We calculated the bulk modulus, Debye temperature and longitudinal speed of sound of 13 crystals of 5 elements. The method was PET-OMAD-S, and the program was UPET. The results are in the table.

| crystal | bulk modulus (GPa) | elastic Debye temperature (K) | longitudinal speed of sound (km/s) |
|---|---|---|---|
| NaLiSi2Ge2N6 (Cm) | 149.5 | 715 | 8.3 |
| HfSi2Ge2SnN8 (P1) | 156.2 | 526 | 6.5 |
| Al7InSb2As2P4 (Cm) | 66.0 | 351 | 5.5 |
| AlGa2In2As3P2 (Cm) | 65.0 | 301 | 4.8 |
| Na2CaYCuS4 (P-42m) | 51.2 | 269 | 5.1 |
| Zn5CdTe2Se3S (Cm) | 56.5 | 240 | 4.0 |
| Li2YSbTe3Se (Pm) | 34.6 | 210 | 3.3 |
| ZnCd2HgSe2S2 (Aem2) | 58.0 | 199 | 3.7 |
| Cd2Cu4Sn2Te7S (Cm) | 50.0 | 188 | 3.5 |
| In3AgSbAsSe2 (Pmm2) | 48.9 | 187 | 3.5 |
| HfCu2HgSeS3 (Cm) | 73.3 | 173 | 3.7 |
| Li2In4Bi2SeS3 (C2) | 34.6 | 163 | 3.1 |
| Na2MgSnSe3S (Cm) | 29.4 | 145 | 3.3 |

The longitudinal speed of sound was highest for NaLiSi2Ge2N6 (8.3 km/s) and lowest for Li2In4Bi2SeS3 (3.1 km/s). We saw a tendency in the table. Where the Debye temperature was higher, the longitudinal speed of sound was mostly higher too. The tendency failed for Li2YSbTe3Se and HfCu2HgSeS3. Li2YSbTe3Se had a higher Debye temperature (210 K against 173 K). But its longitudinal speed of sound of 3.3 km/s was lower than the 3.7 km/s of HfCu2HgSeS3. The mean longitudinal speed of sound was 3.5 km/s for the 7 crystals that contain selenium. It was 5.6 km/s for all other crystals.